### Crystals of space group Pmm2 and their effective hole mass and formation energy

The table below lists the effective hole mass and formation energy of 6 crystals of space group Pmm2. All values were calculated with PBEsol in VASP 6.6.1.

```
crystal         hole mass (mₑ)  formation energy (eV/atom)
ZrHf2GeO8                 3.01                     -3.0135
Hf3Si2GeSn2O16            1.68                     -2.6131
Sr2ZrPbO6                 1.36                     -2.5414
MgCd3Te2SeS               0.52                     -0.6097
Al6Sb3AsP2                0.24                     -0.2704
Al5InSb6                  0.17                     -0.0997
```

Sorted by effective hole mass, the crystals stood in exactly the reverse of their order by formation energy, without exception. Among these crystals, ZrHf2GeO8 had the lowest formation energy (-3.0135 eV/atom) and Al5InSb6 the highest (-0.0997 eV/atom). Separating the 3 crystals that contain oxygen from the others gave a mean formation energy of -2.7227 eV/atom for the former and -0.3266 eV/atom for the latter.